## A table of calculated minimum direct gaps for crystals that contain nickel

We calculated the minimum direct gaps of 6 crystals that contain nickel with LDA, using GPAW, and collected the results in the table below. All calculations used structures previously relaxed with r2SCAN. Values of the mean atomic mass were taken from the formula of each crystal rather than from the calculations.

| crystal | mean atomic mass (u) | minimum direct gap (eV) |
|---|---|---|
| ScNiSb (half-Heusler) | 75.1 | 1.217 |
| Na2NiO2 (Immm) | 27.3 | 0.991 |
| YNbNi2Sn2 (R3m) | 89.4 | 0.814 |
| YTaNi2Sn2 (R3m) | 104.1 | 0.812 |
| YVNi2Sn2 (R3m) | 82.4 | 0.731 |
| CsNiI3 (P6_3/mmc) | 114.5 | 0.486 |

A higher mean atomic mass was, as a rule, accompanied by a smaller minimum direct gap. The comparison of ScNiSb with Na2NiO2 ran counter to this: a mean atomic mass of 75.1 u against 27.3 u came with a minimum direct gap of 1.217 eV against 0.991 eV, so the minimum direct gap of ScNiSb was larger. Of the crystals listed, ScNiSb had the largest minimum direct gap (1.217 eV) and CsNiI3 the smallest (0.486 eV).